### Calculated effective electron mass and band gap for crystals of space group R-3

For this table we calculated the effective electron mass and band gap of 7 crystals of space group R-3, using PBE as implemented in GPAW 26.7.0. The structures used here were relaxed beforehand with PBEsol. Mean atomic masses are taken from the formulas and are not part of the calculated output.

| crystal | electron mass (mₑ) | mean atomic mass (u) | band gap (eV) |
|---|---|---|---|
| LiAsF6 | 1.2 | 24.48 | 5.187 |
| LiBiF6 | 1.2 | 41.24 | 2.772 |
| LiSbF6 | 1.0 | 30.34 | 4.914 |
| Na6InAuS4 | 0.9 | 48.16 | 0.967 |
| LiPF6 | 0.8 | 18.99 | 7.738 |
| LiAsO3 | 0.5 | 25.97 | 3.711 |
| Na2NbSbO6 | 0.5 | 35.66 | 2.716 |

Knowing the band gap of a crystal here tells you little about its effective electron mass. In the series LiPF6 0.8 mₑ, LiAsF6 1.2 mₑ, LiSbF6 1.0 mₑ, LiBiF6 1.2 mₑ, only one element changes, moving down its group, but the effective electron mass does not move in one direction throughout.